Calculated effective hole mass, mean nearest-neighbour distance and band gap for crystals of space group Pmmm that contain oxygen

The following table holds calculated values of the effective hole mass, mean nearest-neighbour distance and band gap for 6 crystals of space group Pmmm that contain oxygen. The calculations were done with LDA in VASP.

<table>
<tr><th>crystal</th><th>hole mass (mₑ)</th><th>mean nearest-neighbour distance (Å)</th><th>band gap (eV)</th></tr>
<tr><td>Si2SnPbO8</td><td>1.387</td><td>1.84</td><td>1.0</td></tr>
<tr><td>BaSrZrTiO6</td><td>1.207</td><td>2.14</td><td>2.3</td></tr>
<tr><td>BaSrTiSnO6</td><td>1.049</td><td>2.13</td><td>2.8</td></tr>
<tr><td>SiGeSn6O16</td><td>1.377</td><td>1.92</td><td>1.4</td></tr>
<tr><td>HfSi2SnO8</td><td>1.421</td><td>1.83</td><td>2.0</td></tr>
<tr><td>Si2GeSnO8</td><td>1.308</td><td>1.81</td><td>2.6</td></tr>
</table>

The band gap is largest for BaSrTiSnO6 (2.8 eV) and smallest for Si2SnPbO8 (1.0 eV). The effective hole mass and the band gap broadly run in opposite directions: the crystals with a larger effective hole mass mostly have a smaller band gap. This does not hold for HfSi2SnO8 and Si2SnPbO8. The effective hole mass of HfSi2SnO8 is larger (1.421 mₑ against 1.387 mₑ), but its band gap is larger, at 2.0 eV against 1.0 eV.